For 8 films with (11-20) faces we calculated the ionisation energy and band gap with rSCAN, using GPAW, and collected the results in the table below. The crystal structures were relaxed beforehand with a different method, r2SCAN.

| crystal | crystal structure | film | ionisation energy (eV) | band gap (eV) |
|---|---|---|---|---|
| NaBiF4(11-20) | R-3m | 4.0 Å | 7.07 | 4.966 |
| GaAlP2(11-20) | P3m1 | 9.6 Å | 5.94 | 2.010 |
| Si2GeSn(11-20) | P3m1 | 4.1 Å, H-capped | 5.68 | 2.768 |
| AlAs(11-20) | wurtzite | 18.0 Å | 5.62 | 1.860 |
| ZnHgTeSe(11-20) | R3m | 6.5 Å | 5.60 | 1.328 |
| In2AsP(11-20) | R3m | 8.4 Å | 5.36 | 1.343 |
| Al2PN(11-20) | P3m1 | 8.6 Å | 5.28 | 1.526 |
| SrGaSiH(11-20) | P3m1 | 8.4 Å | 4.09 | 0.704 |

As a rule, the ionisation energy is higher where the band gap is larger. This is a tendency, not a strict law. Al2PN(11-20) and ZnHgTeSe(11-20) go against this tendency. Al2PN(11-20) has the larger band gap of the two (1.526 eV against 1.328 eV), yet its ionisation energy (5.28 eV) is lower than that of ZnHgTeSe(11-20) (5.60 eV).